# Films with (001) faces that contain palladium, calculated work function, surface energy and density of states near the Fermi level

For 8 films with (001) faces that contain palladium, we calculated the work function, surface energy and density of states near the Fermi level with PBEsol, using SIESTA 5.4.2. The results are collected in the table below.

```
crystal      crystal structure    film  work function (eV)  surface energy (J/m²)  DOS within 0.2 eV of the Fermi level (states/eV per atom)
PdSn4(001)                Ccce   9.6 Å                4.29                  0.889                                                        0.5
PdSe2(001)                Pa-3  15.8 Å                4.89                  0.452                                                        0.6
PdGe(001)                 Pnma   6.2 Å                4.32                  1.505                                                        0.5
PdSi(001)                P2_13   7.2 Å                4.65                  0.914                                                        0.3
Pd(001)                    fcc  17.4 Å                5.16                  1.974                                                        2.1
Pd3Pt2(001)               Immm  13.9 Å                4.94                  2.130                                                        2.0
Pd2Pt(001)              I4/mmm  17.8 Å                5.08                  2.013                                                        2.0
Ni4Pd(001)                C2/m  15.9 Å                4.25                  3.221                                                        1.7
```

Pd(001) has the largest work function in the table, 5.16 eV, and Ni4Pd(001) the smallest, 4.25 eV. As a rule, the density of states near the Fermi level tends to be higher where the work function is larger. Against the tendency, the density of states near the Fermi level of PdSi(001) is lower than that of Ni4Pd(001) (0.3 states/eV per atom against 1.7 states/eV per atom), even though PdSi(001) has the larger work function (4.65 eV against 4.25 eV).